The table below gives elastic constant C11, effective hole mass and c-axis lattice thermal conductivity at 300 K for 8 crystals that contain gallium, calculated with PBEsol using the unnamed plane-wave code.

| crystal | structure | C11 (GPa) | hole mass (mₑ) | c-axis lattice thermal conductivity at 300 K (W/(m K)) |
|---|---|---|---|---|
| Al5GaN6 | P3m1 | 372.8 | 0.759 | 59.03 |
| Al4GaP5 | I-4 | 139.5 | 0.318 | 34.96 |
| AlGa2In2P5 | I-4m2 | 140.8 | 0.210 | 21.34 |
| Ga3In2P5 | R3m | 136.2 | 0.205 | 20.73 |
| GaB2SbAs2 | P3m1 | 191.9 | 0.171 | 31.35 |
| GaAlAs2 | P3m1 | 130.0 | 0.161 | 21.43 |
| GaCd2AgSe4 | I-42m | 70.4 | 0.121 | 2.40 |
| Ga4SbAsP2 | I-42m | 111.4 | 0.113 | 21.74 |

The c-axis lattice thermal conductivity at 300 K ranges from 2.40 W/(m K) for GaCd2AgSe4 to 59.03 W/(m K) for Al5GaN6. As a rule, the c-axis lattice thermal conductivity at 300 K is higher where the elastic constant C11 is higher. This is a tendency, not a strict law. Compare AlGa2In2P5 with Ga4SbAsP2. Although AlGa2In2P5 has the higher elastic constant C11 (140.8 GPa, against 111.4 GPa), its c-axis lattice thermal conductivity at 300 K of 21.34 W/(m K) is lower than the 21.74 W/(m K) of Ga4SbAsP2. Averaging the c-axis lattice thermal conductivity at 300 K over the 4 crystals that contain aluminium gives 34.19 W/(m K). The same average over the other crystals gives 19.05 W/(m K).